Calculated lattice parameter a, minimum optical phonon frequency and shear modulus of crystals of the Cu3Au type

For 9 crystals of the Cu3Au type, the lattice parameter a, minimum optical phonon frequency and shear modulus were calculated with MEAM, using LAMMPS 22 Jul 2025, and the results are collected in the following table. The mean atomic mass given in the table is not a result of the calculations but follows directly from the formula.

| crystal | mean atomic mass (u) | a (Å) | min. optical phonon at Γ (cm⁻¹) | shear modulus (GPa) |
|---|---|---|---|---|
| Al3Co | 35 | 3.808 | 190.2 | 60 |
| TiNi3 | 56 | 3.633 | 199.5 | 75 |
| MnNi3 | 58 | 3.561 | 212.8 | 71 |
| FeNi3 | 58 | 3.554 | 207.6 | 95 |
| CoNi3 | 59 | 3.529 | 223.3 | 95 |
| CoCu3 | 62 | 3.613 | 155.0 | 64 |
| Ni3Pd | 71 | 3.645 | 170.2 | 78 |
| Ni3Pt | 93 | 3.630 | 161.1 | 88 |
| NiPt3 | 161 | 3.833 | 125.8 | 75 |

At the extremes of the table are CoNi3, whose minimum optical phonon frequency of 223.3 cm⁻¹ is the highest minimum optical phonon frequency listed, and NiPt3, whose minimum optical phonon frequency of 125.8 cm⁻¹ is the lowest minimum optical phonon frequency. The minimum optical phonon frequency and the lattice parameter a move in opposite directions in most cases, though not in every pair of crystals. Al3Co departs from this tendency. Its minimum optical phonon frequency is higher than that of CoCu3 (190.2 cm⁻¹ against 155.0 cm⁻¹), yet its lattice parameter a is larger (3.808 Å against 3.613 Å).